This table collects the band gap and effective electron mass of 12 crystals that contain germanium. The values come from PBE calculations carried out in CP2K. The structures used here are those obtained by relaxation with r2SCAN. Unlike the other columns, the mean atomic mass requires no calculation, only the formula.

| crystal | band gap (eV) | mean atomic mass (u) | electron mass (mₑ) |
|---|---|---|---|
| GeSn2N4 (P2_1/m) | 0.733 | 52 | 0.1 |
| HfTiGe2O6 (P4/mmm) | 1.157 | 47 | 0.3 |
| ScTaGe2O6 (Fm-3m) | 1.566 | 47 | 0.3 |
| Zn4SiGeO8 (I-4) | 2.390 | 35 | 0.3 |
| Ge2SnO6 (C222) | 2.678 | 40 | 0.4 |
| GeO2 (P6_222) | 3.291 | 35 | 0.4 |
| Mg2HfGeO6 (Cc) | 3.283 | 40 | 0.4 |
| BaSrHfGeO6 (F-43m) | 4.185 | 57 | 0.5 |
| Mg2HfGeO6 (R3) | 4.083 | 40 | 0.5 |
| Zr2SiGeO8 (Imm2) | 2.402 | 34 | 0.5 |
| Si3GeO8 (Fmm2) | 4.921 | 24 | 0.7 |
| ZrGe2O6 (C222) | 4.220 | 37 | 0.8 |

The effective electron mass and the band gap broadly increase together across the table. The trend does not hold for Zr2SiGeO8 against GeO2. Although Zr2SiGeO8 has a larger effective electron mass, 0.5 mₑ compared with 0.4 mₑ, its band gap of 2.402 eV is smaller than the 3.291 eV of GeO2.